Germanium-doped crystals and their distance to the site's neighbours and maximum gap near the Fermi level

This table covers distance to the site's neighbours and maximum gap near the Fermi level for 8 germanium-doped crystals. The numbers come from calculations. They were run in VASP 6.6.1 with PBE.

| crystal | crystal structure | defect | mean distance to neighbours (Å) | max. gap near the Fermi level (eV) |
|---|---|---|---|---|
| Al2InN3 | Cm | Ge-doped, cell of 36 atoms | 1.93 | 1.6 |
| TiO2 | P4_2/mnm | Ge-doped, cell of 24 atoms | 1.93 | 1.7 |
| InAlSb2 | R3m | Ge-doped, cell of 28 atoms | 2.57 | 0.2 |
| HfNiSi | I-4m2 | Ge-doped, −0.75% biaxial strain in the (001) plane, cell of 24 atoms | 2.53 | 0.6 |
| Al4SbAsP2 | P-42m | Ge-doped, cell of 32 atoms | 2.49 | 0.3 |
| Al4Sb3P | P-43m | Ge-doped, cell of 32 atoms | 2.49 | 0.7 |
| ScGaInN3 | P3m1 | Ge-doped, cell of 24 atoms | 1.98 | 0.6 |
| Al4InSb5 | R3m | Ge-doped, cell of 30 atoms | 2.55 | 0.7 |

4 of the crystals contain antimony. Their mean distance to the site's neighbours is 2.52 Å. For the others it is 2.09 Å. The distance to the site's neighbours tends to go against the maximum gap near the Fermi level. Crystals whose maximum gap near the Fermi level is larger mostly have a distance to the site's neighbours that is smaller. Not every pair fits. Ge-doped Al4InSb5 has the larger maximum gap near the Fermi level, 0.7 eV compared with 0.3 eV for Ge-doped Al4SbAsP2. Its distance to the site's neighbours, 2.55 Å, is larger than the 2.49 Å of Ge-doped Al4SbAsP2.